This table holds outward shift of the neighbours and maximum shift of a host atom of 14 point defects in crystals that contain selenium, each computed with PET-OMat-S using UPET.

\begin{tabular}{lrrrr}
\hline
crystal & crystal structure & defect & mean outward shift of neighbours (Å) & max. shift of a host atom (Å) \\
\hline
NbW2Se3S3 & – & Se vacancy (next to 3 W), sheet, cell of 26 atoms & -0.02 & 0.096 \\
Cr2TeSe & P-3m1 & Se-on-Te antisite, cell of 32 atoms & -0.10 & 0.101 \\
SnPb6Se6S & R3m & Se vacancy (site 2 of 6), cell of 41 atoms & 0.10 & 0.109 \\
Mg3ZnSe4 & R-3m & Mg vacancy (site 1 of 2), cell of 31 atoms & 0.04 & 0.110 \\
Cd2Hg2SeS3 & R3m & Cd vacancy (next to 1 S and 3 Se), cell of 31 atoms & -0.18 & 0.183 \\
Pb4TeSeS2 & P2/m & Pb vacancy (next to 3 S, 2 Se and 1 Te), cell of 31 atoms & 0.11 & 0.229 \\
LiGaSe2 & R3m & Li vacancy, cell of 27 atoms & -0.19 & 0.259 \\
ZnCdSe2 & R3m & Zn vacancy, cell of 27 atoms & -0.03 & 0.273 \\
Mg8SeS7 & P3m1 & S vacancy (site 1 of 7), cell of 47 atoms & -0.20 & 0.321 \\
Cd4Hg2Se5S & P3m1 & Se-on-Hg antisite (next to 1 S and 3 Se), cell of 36 atoms & -0.02 & 0.327 \\
HfSeS & – & S vacancy, sheet, cell of 35 atoms & 0.42 & 0.422 \\
Zn3BeSeS3 & R3m & Se vacancy, cell of 31 atoms & -0.27 & 0.524 \\
InCuSe2 & I-42d & Se vacancy, cell of 31 atoms & 0.05 & 0.598 \\
ZnCdSeS & P3m1 & Se vacancy (next to 4 Cd), cell of 31 atoms & -0.22 & 0.728 \\
\hline
\end{tabular}

The maximum shift of a host atom and the outward shift of the neighbours show no clear relation in this table.